Crystals of space group Cm: minimum optical phonon frequency and transverse speed of sound

This table lists the minimum optical phonon frequency and transverse speed of sound of 16 crystals of space group Cm, which I calculated with SevenNet-0 in SevenNet 0.13.0.

| crystal | min. optical phonon at Γ (cm⁻¹) | transverse speed of sound (km/s) |
|---|---|---|
| Hf2Ti3MoN6 | 81 | 3.096 |
| ZrSiC2 | 72 | 3.403 |
| Si7Ge4C | 59 | 2.989 |
| Al2Ga2Sb3As | 53 | 2.004 |
| YSc2InO6 | 53 | 2.516 |
| AlGaInSb3 | 49 | 1.682 |
| In2Cd3SnO8 | 48 | 1.966 |
| Y3Sc2GaN6 | 47 | 3.862 |
| CaMg2CdSe4 | 46 | 1.894 |
| Hf2Sn2SeS7 | 43 | 1.835 |
| MgCd4Se2S3 | 42 | 2.092 |
| Ga4InSb4P | 40 | 1.800 |
| Al3InSn2O8 | 38 | 2.503 |
| Zn5HgTe6 | 35 | 1.567 |
| AlGaIn2Se6 | 35 | 1.655 |
| Si5Sn7 | 25 | 1.693 |

As a rule, the minimum optical phonon frequency is higher where the transverse speed of sound is higher, though not in every case. Compare Al3InSn2O8 with AlGaInSb3. With 2.503 km/s against 1.682 km/s, Al3InSn2O8 has a higher transverse speed of sound, yet its minimum optical phonon frequency of 38 cm⁻¹ is lower than the 49 cm⁻¹ of AlGaInSb3. Y3Sc2GaN6 and Al2Ga2Sb3As also go against the tendency. Y3Sc2GaN6 has the higher transverse speed of sound (3.862 km/s against 2.004 km/s), yet its minimum optical phonon frequency of 47 cm⁻¹ is lower than that of Al2Ga2Sb3As, which is 53 cm⁻¹.